For 8 crystals that contain oxygen, Debye temperature, birefringence and shear modulus were calculated with PBEsol in VASP 6.6.1, and the table gives the results.

| crystal | elastic Debye temperature (K) | birefringence, extraordinary less ordinary index | shear modulus (GPa) |
|---|---|---|---|
| ZrGeO4 (P4/nbm) | 548 | 0.01 | 77.8 |
| Sr2HfTiO6 (Fm-3m) | 574 | 0.00 | 106.5 |
| Mg4SiPbO8 (F-43m) | 550 | 0.00 | 67.7 |
| TiO2 (P6_222) | 303 | 0.04 | 13.2 |
| GaBO3 (R-3c) | 752 | −0.11 | 107.2 |
| AlGaO3 (R3c) | 766 | −0.03 | 123.0 |
| ZrSiO4 (F-43m) | 361 | 0.00 | 20.3 |
| Sc4ZnCdO8 (F-43m) | 535 | 0.00 | 64.2 |

Of all entries, TiO2 has the highest birefringence (0.04) and GaBO3 the lowest (-0.11). Crystals with a higher birefringence mostly have a lower Debye temperature. The tendency fails for ZrGeO4 and ZrSiO4: birefringence 0.01 against 0.00, Debye temperature 548 K against 361 K. The crystal with the higher birefringence, ZrGeO4, has the higher Debye temperature.